Gathered in the table are 8 crystals that contain copper, together with their elastic constant C33 and Debye temperature as calculated with MACE using MACE-MPA-0.

```
crystal     structure  C33 (GPa)  elastic Debye temperature (K)
Al2Ni2Cu         P3m1        262                          432.8
CoCu         I4_1/amd        214                          419.5
NiCuRu           I4mm        255                          411.6
CuRh          WC type        300                          374.5
Cu4Pt            R-3m        249                          324.4
Co5CuAg6         P3m1        183                          282.1
LuYCu6           R-3m         91                          247.4
AlCd2CuSe4        I-4         58                          207.9
```

AlCd2CuSe4 has the lowest Debye temperature in the table, 207.9 K, whereas that of Al2Ni2Cu, 432.8 K, is the highest. The data suggest that the elastic constant C33 is generally higher in crystals whose Debye temperature is higher. One departure from the trend concerns CoCu and CuRh. Although the Debye temperature of CoCu is higher, at 419.5 K compared with 374.5 K, its elastic constant C33 is lower, 214 GPa against 300 GPa.